The following table contains the calculated electron affinity and minimum direct gap for 11 films that contain sodium. All values were obtained with PBE in VASP.

```
crystal,crystal structure,film,electron affinity (eV),minimum direct gap (eV)
NaBiTeSe(11-20),R3m,8.7 Å,3.500,1.47
Na2Se(110),antifluorite,19.3 Å,2.703,2.01
CsNaF2(11-20),R-3m,3.8 Å,1.002,4.66
Na5Br4Cl(100),I4/mmm,8.4 Å,2.371,3.63
Na2Ag2TeO(100),Cmm2,12.2 Å,3.117,1.22
CsNa2BO3(100),Pmmn,8.8 Å,2.311,1.74
NaAlO2(010),Pna2_1,10.6 Å,2.608,3.08
Na2S(010),Pnma,10.8 Å,2.306,1.81
NaCuO2(010),C2/m,6.9 Å,3.721,0.58
Na2Te(010),Pnma,7.2 Å,2.943,1.60
NaNbO3(10-11),R-3,8.9 Å,2.611,3.95
```

The minimum direct gap tended to be smaller where the electron affinity was larger, with some exceptions. The trend was broken by NaNbO3(10-11) and Na2S(010): although the electron affinity was larger for NaNbO3(10-11) (2.611 eV) than for Na2S(010) (2.306 eV), the minimum direct gap of NaNbO3(10-11) was larger, at 3.95 eV against 1.81 eV. Na2Se(110) and CsNa2BO3(100) also ran counter to the tendency, in that Na2Se(110) had a larger electron affinity than CsNa2BO3(100) (2.703 eV and 2.311 eV, respectively) but a minimum direct gap that was larger (2.01 eV compared with 1.74 eV).